This table gives the densities of states near the Fermi level of 10 crystals that contain arsenic as calculated with PBE+D3(BJ) in VASP. Mean atomic masses were worked out from the formulas and do not depend on the method of calculation.

| crystal | structure | DOS within 0.2 eV of the Fermi level (states/eV per atom) | mean atomic mass (u) |
|---|---|---|---|
| WAsBr | P-6m2 | 0.75 | 112.89 |
| NbVAs2Br2 | Cm | 0.74 | 75.58 |
| NbSbAs2I2 | P-6m2 | 0.64 | 103.05 |
| TaAsI | P-6m2 | 0.52 | 127.59 |
| Ta2AsPS6 | Cm | 0.51 | 66.02 |
| GaAs | NiAs type | 0.42 | 72.32 |
| AuSbAsCl | P3m1 | 0.41 | 107.28 |
| NbAsS4 | Cm | 0.16 | 49.34 |
| AuBiAsBr | R3m | 0.14 | 140.19 |
| Hf2As2IBr | Pmm2 | 0.10 | 118.94 |

Between the density of states near the Fermi level and the mean atomic mass, no consistent trend can be seen here. Of all crystals in the table, WAsBr has the highest density of states near the Fermi level, at 0.75 states/eV per atom, and Hf2As2IBr the lowest, at 0.10 states/eV per atom. These results say nothing about whether every crystal listed can be made. Some are known only from calculations.